The following table gathers calculated values of the elastic constant C12 and elastic constant C13 for 15 crystals of two elements. All of them come from PET-OMAD-S calculations carried out in UPET.

```
crystal	C12 (GPa)	C13 (GPa)
Ru3O (P-31c)	191.6	156.55
Hf3Be (P6_3/mmc)	87.6	71.70
Si7Ge3 (R3m)	50.8	41.71
Ta3Ga2 (P4/mbm)	133.8	128.07
W2Ge3 (I4/mmm)	151.3	129.68
NbNi3 (I4/mmm)	176.5	155.62
TaMo2 (I4/mmm)	158.6	162.36
Ge2C (I4_1/amd)	74.4	88.54
LiI (wurtzite)	12.6	11.40
ZnPt (P4/mmm)	113.5	155.94
TiAu (P4/nmm)	140.4	113.54
Si9Sn (I-4m2)	38.2	60.31
Si13Sn (R3)	52.8	45.03
Si5Ge (I-4m2)	35.6	60.63
Li2Cu (R3m)	43.2	11.94
```

The elastic constant C12 spans a range from 12.6 GPa for LiI to 191.6 GPa for Ru3O. There is a general tendency for the elastic constant C12 to be higher where the elastic constant C13 is higher. The tendency breaks down for Si5Ge and Si7Ge3: Si5Ge has the higher elastic constant C13 of the two (60.63 GPa against 41.71 GPa), yet its elastic constant C12 (35.6 GPa) is lower than that of Si7Ge3 (50.8 GPa). The pair of ZnPt and W2Ge3 also runs against the trend. The elastic constant C13 of ZnPt is higher, at 155.94 GPa compared with 129.68 GPa for W2Ge3, but its elastic constant C12 of 113.5 GPa is lower than the 151.3 GPa found for W2Ge3. For the 4 crystals that contain silicon, the elastic constant C12 averages 44.4 GPa. The other crystals in the table average 116.7 GPa. It is instructive to look at Ru3O and ZnPt. Their elastic constant C13 hardly differs (156.55 GPa, 155.94 GPa), but the elastic constant C12 of Ru3O is 191.6 GPa and that of ZnPt is 113.5 GPa.